The density of states near the Fermi level and Fermi velocity given here for 6 crystals of three elements were obtained by calculation, using PBE+D3(BJ) as implemented in VASP. Structural relaxation was done beforehand with PBEsol, and the values here were calculated on those structures. The mean atomic mass depends only on the formula and is listed for reference, not as a calculated result.

```
crystal     structure  mean atomic mass (u)  DOS within 0.2 eV of the Fermi level (states/eV per atom)  mean Fermi velocity (×10⁵ m/s)
CuAuSb2         P-3m1                   126                                                      0.422                             8.1
LiMgBi   half-Heusler                    80                                                      0.253                             6.6
SrGaCu2          R-3m                    71                                                      0.474                             6.3
ZnGeAs2           R3m                    72                                                      0.154                             4.8
GeSn2C            R3m                    81                                                      0.193                             4.3
In2BiP            R3m                   117                                                      0.153                             3.8
```

Of all crystals in the table, CuAuSb2 has the highest Fermi velocity (8.1 ×10⁵ m/s) and In2BiP the lowest (3.8 ×10⁵ m/s). In most cases, a crystal whose Fermi velocity is higher also has a density of states near the Fermi level that is higher, although there are exceptions. Not every pair follows the trend. CuAuSb2, whose Fermi velocity is higher than that of SrGaCu2 (8.1 ×10⁵ m/s versus 6.3 ×10⁵ m/s), has a density of states near the Fermi level of 0.422 states/eV per atom, which is lower than the 0.474 states/eV per atom found for SrGaCu2.